## Results for crystals of two elements: mean nearest-neighbour distance, density of states near the Fermi level, Fermi velocity and density

Listed below are 14 crystals of two elements with their mean nearest-neighbour distance, density of states near the Fermi level, Fermi velocity and density, as obtained from BLYP calculations in Quantum ESPRESSO.

```
crystal,structure,mean nearest-neighbour distance (Å),DOS within 0.2 eV of the Fermi level (states/eV per atom),mean Fermi velocity (×10⁵ m/s),density (g/cm³)
HfN,rock salt,2.30,0.326,10.31,13.2
HfRu,CsCl type,2.84,0.277,6.08,13.1
TaC,P6_3/mmc,2.16,0.445,6.03,11.8
MoB2,P6/mmm,1.99,0.549,5.86,7.1
ZrN,rock salt,2.33,0.359,9.62,6.9
NbC,P6_3/mmc,2.17,0.485,5.56,6.3
VN,rock salt,2.09,0.948,3.92,5.9
AlNi,CsCl type,2.53,0.422,7.09,5.7
TiN,rock salt,2.15,0.458,6.55,5.2
VB2,P6/mmm,1.93,0.456,4.44,5.0
VC,P6_3/mmc,2.02,0.718,3.50,4.8
TiC,rock salt,2.19,0.151,5.59,4.7
TiH2,fluorite,1.94,0.626,1.82,3.7
AlC,P6_3/mmc,2.02,0.572,4.91,2.7
```

Among the listed crystals, the density of states near the Fermi level of VN is highest and that of TiC is lowest, with 0.948 states/eV per atom and 0.151 states/eV per atom respectively. The density of states near the Fermi level and the Fermi velocity largely run in opposite directions: the higher the Fermi velocity, the lower the density of states near the Fermi level in most cases. One deviation is found for AlNi and TiC. The Fermi velocity is 7.09 ×10⁵ m/s for AlNi and 5.59 ×10⁵ m/s for TiC, while the density of states near the Fermi level is 0.422 states/eV per atom and 0.151 states/eV per atom, so the density of states near the Fermi level of AlNi is higher despite its higher Fermi velocity. Likewise, a higher Fermi velocity is obtained for MoB2 than for VB2 (5.86 ×10⁵ m/s against 4.44 ×10⁵ m/s), while the density of states near the Fermi level of MoB2, at 0.549 states/eV per atom, is higher than the 0.456 states/eV per atom computed for VB2. A steady fall of the density of states near the Fermi level is found along the series VC 0.718 states/eV per atom, NbC 0.485 states/eV per atom, TaC 0.445 states/eV per atom, in which a single element is replaced by the next one down its group.